# Computed mean nearest-neighbour distance, electron affinity, ionisation energy and band gap of films that contain tellurium

The table below lists the mean nearest-neighbour distance, electron affinity, ionisation energy and band gap of 16 films that contain tellurium. All values were calculated with PBE in GPAW.

| crystal | crystal structure | film | mean nearest-neighbour distance (Å) | electron affinity (eV) | ionisation energy (eV) | band gap (eV) |
|---|---|---|---|---|---|---|
| Li2Ga2TeSe3(11-20) | – | 8 Å, Te at the surface | 2.4286 | 4.412 | 5.66 | 1.248 |
| Si5Te2O8(001) | – | 9 Å, Te at the surface | 1.7279 | 4.099 | 5.65 | 1.546 |
| ZnTe(11-20) | wurtzite | 4.4 Å | 2.5870 | 2.932 | 5.63 | 2.695 |
| Cd5Te2Se3(100) | Imm2 | 6.8 Å | 2.6676 | 4.046 | 5.50 | 1.450 |
| TeSe(100) | C2 | 11.0 Å | 2.5198 | 4.688 | 5.40 | 0.715 |
| HgCdTe2(11-20) | P3m1 | 4.7 Å | 2.7709 | 3.529 | 5.40 | 1.872 |
| ZnHg2Te3(100) | Imm2 | 9.1 Å | 2.6997 | 4.178 | 5.07 | 0.891 |
| GaCuTe2(110) | I-42d | 4.3 Å | 2.5590 | 3.792 | 5.00 | 1.207 |
| HgTe(110) | – | 7 Å, Te at the surface | 2.8246 | 4.224 | 4.97 | 0.750 |
| Al4TeSeC2(11-20) | – | 7 Å, Se at the surface | 2.0683 | 3.988 | 4.94 | 0.951 |
| SrTe2(001) | Pa-3 | 11.9 Å | 2.9580 | 3.435 | 4.90 | 1.461 |
| SrSnTe2(001) | – | 13 Å, Sn at the surface | 3.1252 | 4.052 | 4.84 | 0.790 |
| Ge5Te4S(010) | Cm | 8.3 Å | 2.6869 | 4.010 | 4.82 | 0.812 |
| Ge2SnTe2Se(010) | Cm | 4.2 Å | 2.7378 | 3.917 | 4.65 | 0.728 |
| SrTe(110) | rock salt | 9.5 Å | 3.2458 | 2.455 | 4.28 | 1.824 |
| KNaTe(001) | Pnma | 4.7 Å | 3.1355 | 1.319 | 3.18 | 1.857 |

At 4.688 eV, the electron affinity of TeSe(100) is the largest in the table. At the other end stands KNaTe(001), with 1.319 eV. Where the electron affinity is larger, the band gap is usually smaller. One exception is Li2Ga2TeSe3(11-20). Its electron affinity of 4.412 eV exceeds the 3.917 eV of Ge2SnTe2Se(010), but its band gap (1.248 eV) is larger than that of Ge2SnTe2Se(010) (0.728 eV). The tendency also fails for Si5Te2O8(001) and GaCuTe2(110). The electron affinity is larger for Si5Te2O8(001) (4.099 eV) than for GaCuTe2(110) (3.792 eV). The band gap, by contrast, is larger for Si5Te2O8(001) (1.546 eV) than for GaCuTe2(110) (1.207 eV). Averaged over the 5 crystals that contain selenium, the electron affinity is 4.210 eV. For the remaining crystals the mean is 3.457 eV.